### Computed Poisson's ratio and volume per atom across crystals of space group Pmm2 that contain phosphorus

The table below lists the Poisson's ratio and volume per atom of 12 crystals of space group Pmm2 that contain phosphorus, all calculated with PET-MAD-S 1.6+D3(BJ) in UPET 0.3.1.

```
crystal         Poisson's ratio  volume per atom (Å³)
Al4As3P                  0.2571                21.980
AlGaIn2P4                0.2800                22.591
Al4SbAsP2                0.2623                22.824
GaInAsP                  0.2723                23.827
AlInAsP                  0.2849                23.874
Al3InSbAsP2              0.2766                24.113
Al6Sb2As3P               0.2608                24.188
Al2In2SbAsP2             0.2891                25.302
Ga3In3Sb2As2P2           0.2802                26.187
AlIn3SbAsP2              0.2920                26.526
In4SbAsP2                0.3086                28.066
In6Sb2As3P               0.3057                29.520
```

Crystals with a larger volume per atom tend to have a higher Poisson's ratio as well, though not in every case. An example that goes the other way: the volume per atom of Al6Sb2As3P (24.188 Å³) is larger than that of AlGaIn2P4 (22.591 Å³), and still Al6Sb2As3P has a lower Poisson's ratio, 0.2608 compared with 0.2800. Grouping the rows helps here: the crystals that contain indium, 9 in all, have a mean Poisson's ratio of 0.2877, and the others have a mean of 0.2601.